**Crystals of space group R3m compared by band gaps**

For 7 crystals of space group R3m, the band gaps were calculated with SIESTA 5.4.2 at the revPBE level and are given in the table. Structural relaxation had been carried out beforehand with PBEsol. The mean atomic mass is not a result of the calculations. It follows directly from the chemical formula.

```
crystal	mean atomic mass (u)	band gap (eV)
Mg4CdS5	37	2.65
B2SbP	44	0.43
Ge2SnN4	46	1.07
Sc2GaIn2N5	46	1.06
SrCaPt3O8	65	0.81
GeTe	100	0.36
Tl3AsSe3	132	0.43
```

Of all crystals in the table, Mg4CdS5 has the largest band gap, at 2.65 eV. GeTe has the smallest, at 0.36 eV. There is a tendency for the band gap to be smaller in crystals whose mean atomic mass is higher. Ge2SnN4 has a higher mean atomic mass than B2SbP (46 u against 44 u), but its band gap is larger (1.07 eV against 0.43 eV). Measured band gaps are usually larger than those calculated with revPBE.